Crystals of three elements: densities of states near the Fermi level

The values in the table are computed ones: the densities of states near the Fermi level of 10 crystals of three elements, from PBEsol runs in GPAW. The mean atomic mass is not a calculated property here. It is taken straight from the composition given by the formula.

| crystal | structure | DOS within 0.2 eV of the Fermi level (states/eV per atom) | mean atomic mass (u) |
|---|---|---|---|
| Al3NiCu2 | P-3m1 | 0.21 | 44.46 |
| AgBiTe2 | R-3m | 0.21 | 143.01 |
| Ag6SnSb | Pmm2 | 0.24 | 110.96 |
| Pd4Si3Ge | R3 | 0.29 | 72.82 |
| LaRhSn3 | I4mm | 0.37 | 119.59 |
| Al2PtIr | P4/mmm | 0.40 | 110.32 |
| CuBiTe2 | P3m1 | 0.41 | 131.93 |
| InCuSn | P4mm | 0.41 | 99.03 |
| RbMnSb | P4/nmm | 0.70 | 87.39 |
| Nb6InCd | Pm-3 | 1.52 | 98.08 |

Taken side by side, the density of states near the Fermi level and the mean atomic mass of these crystals scatter without a clear pattern.